## Calculated band gap and volume per atom of crystals that contain selenium

Calculations with HSE06 in VASP give the band gap and volume per atom for the 8 crystals that contain selenium in the table below. Note the difference in origin: the mean atomic mass follows from the formula, while the other values were calculated.

| crystal | structure | band gap (eV) | mean atomic mass (u) | volume per atom (Å³) |
|---|---|---|---|---|
| Cu2HgSnSeS3 | Cm | 0.759 | 77.7 | 22.358 |
| InCd2AgSe4 | I-42m | 1.216 | 95.4 | 28.644 |
| HfSiSe4 | I4_1/amd | 1.587 | 87.1 | 24.282 |
| NbAg3Te3Se | R3m | 1.707 | 109.8 | 33.167 |
| Na2MgSnSe3S | Cm | 2.053 | 57.2 | 28.898 |
| MnBe3Se4 | P-43m | 2.741 | 49.7 | 19.159 |
| Ga4Te2SeS3 | Cm | 2.929 | 70.9 | 26.976 |
| Ca2Mg4Se3S3 | P2/m | 3.560 | 42.5 | 20.743 |

On the whole, the mean atomic mass is lower where the band gap is larger, although this is a tendency and not a strict rule. NbAg3Te3Se and Cu2HgSnSeS3 go against this. Although NbAg3Te3Se has the larger band gap of the two (1.707 eV and 0.759 eV), its mean atomic mass of 109.8 u is higher than the 77.7 u of Cu2HgSnSeS3. The band gap is largest for Ca2Mg4Se3S3, at 3.560 eV, and smallest for Cu2HgSnSeS3, at 0.759 eV.

Calculations of this kind do not tell us whether all of these crystals can actually be made. Some of them exist only on paper.